# Calculated work function and density of states near the Fermi level of films that contain nitrogen

Listed below are the work function and density of states near the Fermi level of 9 films that contain nitrogen, as calculated with PBE in GPAW. These calculations start from structures that had already been relaxed with PBEsol.

```
crystal             crystal structure                    film  work function (eV)  DOS within 0.2 eV of the Fermi level (states/eV per atom)
Ca2N(11-20)                      R-3m                  10.7 Å                 2.3                                                       0.36
TiMoN2(10-10)                       –   7 Å, N at the surface                 4.2                                                       0.58
NbN(10-10)                  NiAs type                  12.8 Å                 3.6                                                       0.43
TaNbN2(11-20)                   P-6m2                   7.4 Å                 4.0                                                       0.48
TiN(110)                    rock salt                   5.9 Å                 3.3                                                       0.52
Ti2CN(110)                     P4/mmm                   8.5 Å                 3.5                                                       0.26
WN(11-20)                     WC type                   7.1 Å                 4.5                                                       0.61
Ti3Mo3As2N4(10-10)                  –  7 Å, As at the surface                 4.9                                                       0.65
ZrHfN2(001)                  I4_1/amd                   9.0 Å                 2.2                                                       0.38
```

Of all entries, Ti3Mo3As2N4(10-10) has the highest density of states near the Fermi level (0.65 states/eV per atom) and Ti2CN(110) the lowest (0.26 states/eV per atom). Across the table, a higher density of states near the Fermi level is mostly found in crystals whose work function is larger. Against this tendency, NbN(10-10) has a larger work function than TiN(110) (3.6 eV against 3.3 eV) but a lower density of states near the Fermi level (0.43 states/eV per atom against 0.52 states/eV per atom).